Table of band gap, electron affinity and ionisation energy, films that contain sulfur

Calculated values of band gap, electron affinity and ionisation energy follow for 9 films that contain sulfur. Method: PBE. Program: CP2K 2026.2. The crystal structures were relaxed beforehand with PBEsol.

| crystal | crystal structure | film | band gap (eV) | electron affinity (eV) | ionisation energy (eV) |
|---|---|---|---|---|---|
| GeSn2Te2S(11-20) | P3m1 | 8.4 Å | 0.636 | 3.9 | 4.6 |
| PdSeS(100) | Pca2_1 | 5.8 Å | 0.694 | 4.7 | 5.4 |
| AlAgS2(11-20) | P3m1 | 5.2 Å | 0.869 | 4.7 | 5.5 |
| Mg2SnS3(010) | Immm | 13.7 Å | 1.121 | 3.4 | 4.5 |
| CuAgS(100) | Cmcm | 7.8 Å | 1.508 | 4.0 | 5.5 |
| CdPbSeS(11-20) | R3m | 8.3 Å | 1.696 | 3.6 | 5.3 |
| Zn2TeS(11-20) | R3m | 8.1 Å | 1.913 | 3.5 | 5.4 |
| MgS(001) | – | 10 Å, Mg at the surface | 2.845 | 3.1 | 5.9 |
| BaCSNCl(010) | P2_1/m | 4.6 Å | 4.153 | 2.3 | 6.5 |

Crystals with a larger band gap mostly have a smaller electron affinity. An exception: AlAgS2(11-20) has a larger band gap than GeSn2Te2S(11-20) (0.869 eV, 0.636 eV), but a larger electron affinity (4.7 eV, 3.9 eV). The band gap ranges from 0.636 eV for GeSn2Te2S(11-20) to 4.153 eV for BaCSNCl(010).